Calculations were carried out with VASP at the MS2 level for 8 crystals of space group P-6m2 that contain nitrogen. The lattice parameter a and density of states near the Fermi level obtained are listed below.

```
crystal  a (Å)  DOS within 0.2 eV of the Fermi level (states/eV per atom)
TaNbN2   2.936                                                       0.05
NbVN2    2.850                                                       0.12
Al3WN4   2.817                                                       0.16
WMo3N4   2.843                                                       0.33
TiMo3N4  2.841                                                       0.42
Nb4N2O   3.252                                                       0.45
NbCrN2   2.857                                                       0.48
TiNbN2   2.921                                                       0.63
```

Within this table, the lattice parameter a shows no recognisable trend with the density of states near the Fermi level. Of all entries, Nb4N2O has the largest lattice parameter a and Al3WN4 the smallest, with 3.252 Å and 2.817 Å respectively. The 5 crystals that contain niobium have a mean lattice parameter a of 2.963 Å, while the mean for the others is 2.834 Å.